The density and mean nearest-neighbour distance of some crystals that contain molybdenum

Below are 14 crystals that contain molybdenum. Their density and mean nearest-neighbour distance come from calculations with SevenNet-l3i5+D3(BJ) in SevenNet 0.13.0. The mean atomic mass follows from the formula alone. It is not a result of the calculations.

| crystal | structure | mean atomic mass (u) | density (g/cm³) | mean nearest-neighbour distance (Å) |
|---|---|---|---|---|
| V2Mo2O11 | R-3m | 31.32 | 3.601 | 1.7910 |
| Ta2Mo2O11 | R-3m | 48.65 | 5.074 | 1.8268 |
| WMo2S6 | Cm | 63.12 | 6.066 | 2.3995 |
| WMoS4 | C2/m | 68.01 | 6.479 | 2.4023 |
| WMoS4 | R3m | 68.01 | 6.516 | 2.4070 |
| Mo2SeS3 | Pm | 61.18 | 5.655 | 2.4208 |
| WMoSeS3 | P3m1 | 75.82 | 7.009 | 2.4288 |
| Mo4TeSeS6 | Pm | 65.23 | 5.862 | 2.4384 |
| MoSeS | P-3m1 | 68.99 | 6.219 | 2.4498 |
| W3MoSe4S4 | Cm | 90.97 | 8.178 | 2.4514 |
| Mo2Se3S | P-3m1 | 76.81 | 6.563 | 2.4905 |
| WMoSe4 | P2_1/m | 99.28 | 8.040 | 2.5516 |
| Mo2TeSe3 | P3m1 | 92.74 | 7.327 | 2.5664 |
| W3MoTe2Se6 | Pm | 114.71 | 8.983 | 2.5684 |

- In most cases, a higher mean atomic mass goes with a larger mean nearest-neighbour distance. There may be exceptions.
- WMoS4 (C2/m) and Mo2SeS3 go against this trend. The mean atomic mass of WMoS4 (C2/m) is higher (68.01 u against 61.18 u). But its mean nearest-neighbour distance is smaller (2.4023 Å against 2.4208 Å).
- The mean nearest-neighbour distance is largest for W3MoTe2Se6, at 2.5684 Å. It is smallest for V2Mo2O11, at 1.7910 Å.